**Calculated density, elastic constant C33 and bulk modulus across crystals that contain lutetium**

The table below lists the density, elastic constant C33 and bulk modulus of 14 crystals that contain lutetium, all calculated with PET-MAD-S 1.6 in UPET 0.3.1.

\begin{tabular}{lrrrr}
\hline
crystal & structure & density (g/cm³) & C33 (GPa) & bulk modulus (GPa) \\
\hline
KLuF4 & R-3m & 5.3 & 85.74 & 59.5 \\
LuCuPF & R3m & 7.9 & 156.27 & 106.2 \\
LuAlGa2S6 & R3 & 4.6 & 136.78 & 87.3 \\
Lu2ScAl9 & P-3m1 & 4.9 & 157.84 & 76.2 \\
Lu6ZnSnC2 & P4/mmm & 10.1 & 203.51 & 97.3 \\
Lu6ZnInC2 & P4/mmm & 10.0 & 199.04 & 94.2 \\
LuAlIn2 & P4/mmm & 8.3 & 103.53 & 64.9 \\
Lu6ZnPbC2 & P4/mmm & 10.7 & 197.39 & 92.8 \\
LuRu3Si2 & P6/mmm & 9.5 & 342.64 & 198.3 \\
Lu2ScGa9 & P-3m1 & 8.0 & 142.60 & 73.1 \\
Lu2Mg & R32 & 7.8 & 91.65 & 43.8 \\
LuMgCuAs2 & P3m1 & 6.9 & 91.14 & 66.3 \\
LuAgSeS & I4\_1md & 7.4 & 93.56 & 75.6 \\
Lu2Y & R-3m & 8.1 & 71.82 & 41.1 \\
\hline
\end{tabular}

There is a general tendency for the elastic constant C33 to be higher in crystals whose bulk modulus is higher. Exceptions exist. Take LuCuPF: its bulk modulus, 106.2 GPa, is higher than that of Lu6ZnInC2, 94.2 GPa. Yet its elastic constant C33, 156.27 GPa, is lower than that of Lu6ZnInC2, 199.04 GPa. Splitting the table, the 3 entries that contain carbon come out at a mean elastic constant C33 of 199.98 GPa, compared with 133.96 GPa for the remainder. At the top end of the elastic constant C33 range sits LuRu3Si2 with 342.64 GPa, and at the bottom end sits Lu2Y with 71.82 GPa.